**Films with (001) faces: calculated mean nearest-neighbour distance and surface energy**

Below are calculated values of the mean nearest-neighbour distance and surface energy for 11 films with (001) faces, obtained with SevenNet-l3i5 in SevenNet.

\begin{tabular}{lrrrr}
\hline
crystal & crystal structure & film & mean nearest-neighbour distance (Å) & surface energy (J/m²) \\
\hline
HfC(001) & rock salt & 4.6 Å & 2.22 & 1.737 \\
Ni(001) & fcc & 3.5 Å & 2.44 & 1.976 \\
TiSi(001) & Pnma & 7.5 Å & 2.46 & 2.346 \\
Ga3Os(001) & P4\_2/mnm & 16.9 Å & 2.48 & 0.974 \\
Ni4Pd(001) & C2/m & 5.3 Å & 2.50 & 2.493 \\
LaMnSi2(001) & Cmcm & 8.1 Å & 2.54 & 1.234 \\
BaO(001) & rock salt & 11.0 Å & 2.61 & 0.298 \\
Ta3Si2Ge4(001) & C222 & 13.3 Å & 2.63 & 1.335 \\
PdPtTe4(001) & P2\_1/c & 6.6 Å & 2.72 & 0.115 \\
SrCaGe(001) & Pnma & 13.8 Å & 3.08 & 0.384 \\
TlBr(001) & rock salt & 10.2 Å & 3.29 & 0.066 \\
\hline
\end{tabular}

Of all the crystals listed, Ni4Pd(001) has the highest surface energy (2.493 J/m²) and TlBr(001) the lowest (0.066 J/m²). On the whole, crystals with a higher surface energy tend to have a smaller mean nearest-neighbour distance, although the trend is not without exceptions. A counterexample is Ni4Pd(001), whose surface energy (2.493 J/m²) is higher than that of HfC(001) (1.737 J/m²) but whose mean nearest-neighbour distance (2.50 Å) is larger than the value for HfC(001) (2.22 Å).